The following table holds density, volume per atom and formation energy of 9 crystals of space group Amm2, as computed with r2SCAN in the unnamed plane-wave code. The mean atomic mass is not a calculated result. It follows directly from the formula.

| crystal | mean atomic mass (u) | density (g/cm³) | volume per atom (Å³) | formation energy (eV/atom) |
|---|---|---|---|---|
| Ag3Sn4 | 114.1 | 8.244 | 23.0 | 0.1671 |
| La2Pd4As3P | 95.9 | 8.332 | 19.1 | -1.0248 |
| Mg5Zn3 | 39.7 | 3.565 | 18.5 | -0.0312 |
| TiTaAl4 | 56.1 | 5.905 | 15.8 | -0.3849 |
| ZrTiW2N2 | 89.1 | 11.250 | 13.2 | -0.7220 |
| V2Si3Ge | 43.1 | 5.498 | 13.0 | -0.2884 |
| IrWO5 | 65.2 | 8.324 | 13.0 | -1.5030 |
| Al3CoRhRu | 57.3 | 7.539 | 12.6 | -0.8345 |
| TiTaNbN3 | 60.6 | 9.616 | 10.5 | -1.3960 |

The mean atomic mass and the density tend to rise together here: a higher mean atomic mass usually comes with a higher density. Ag3Sn4 and TiTaNbN3 do not fit the tendency. With the higher mean atomic mass (114.1 u against 60.6 u), Ag3Sn4 still has the lower density (8.244 g/cm³ against 9.616 g/cm³). Ag3Sn4 is the less dense of the two although its atoms are heavier. They take up more room, 23.0 Å³ per atom against 10.5 Å³ for TiTaNbN3, and since density is the mean atomic mass over the volume per atom, that accounts for it. ZrTiW2N2 has the highest density in the table, at 11.250 g/cm³, and Mg5Zn3 the lowest, at 3.565 g/cm³.